**Crystals of space group C2 compared by volume per atom, band gap and density**

In this section we look at 14 crystals of space group C2, whose volume per atom, band gap and density were calculated with PBE in CP2K and are given in the table below. Band gaps calculated with PBE are usually smaller than the measured ones.

| crystal | volume per atom (Å³) | band gap (eV) | density (g/cm³) |
|---|---|---|---|
| In3Au7 | 19.37 | 0.000 | 14.8 |
| Hf2Si3Ge | 16.65 | 0.000 | 8.5 |
| Zn7Cu3 | 13.78 | 0.000 | 7.8 |
| TiTaSi2Ge2 | 15.47 | 0.000 | 7.7 |
| Cd6Te3Se2S | 26.55 | 0.000 | 6.5 |
| Al2Au2TeSe3 | 26.39 | 0.891 | 6.4 |
| K2TaNbO6 | 16.18 | 3.673 | 4.6 |
| Al8CoCu3 | 14.62 | 0.000 | 4.4 |
| Zn2Ge2AsP3 | 21.44 | 0.784 | 4.3 |
| ZrSi5Ge6 | 23.47 | 0.364 | 3.9 |
| Al5In3As2P6 | 23.54 | 1.634 | 3.6 |
| Hf2SiGeO8 | 23.76 | 4.599 | 3.4 |
| Si4Sn | 23.15 | 0.659 | 3.3 |
| ZrSnO4 | 26.51 | 2.615 | 2.9 |

In most cases, a crystal with a higher density has a smaller band gap, though this should be read as a tendency rather than a strict rule. The tendency does not hold for K2TaNbO6 and Si4Sn. With a higher density (4.6 g/cm³ against 3.3 g/cm³), K2TaNbO6 still has a larger band gap (3.673 eV against 0.659 eV). A further exception appears when we compare Al2Au2TeSe3 with ZrSi5Ge6. Although Al2Au2TeSe3 has a higher density than ZrSi5Ge6, 6.4 g/cm³ as opposed to 3.9 g/cm³, its band gap is larger, at 0.891 eV compared with 0.364 eV.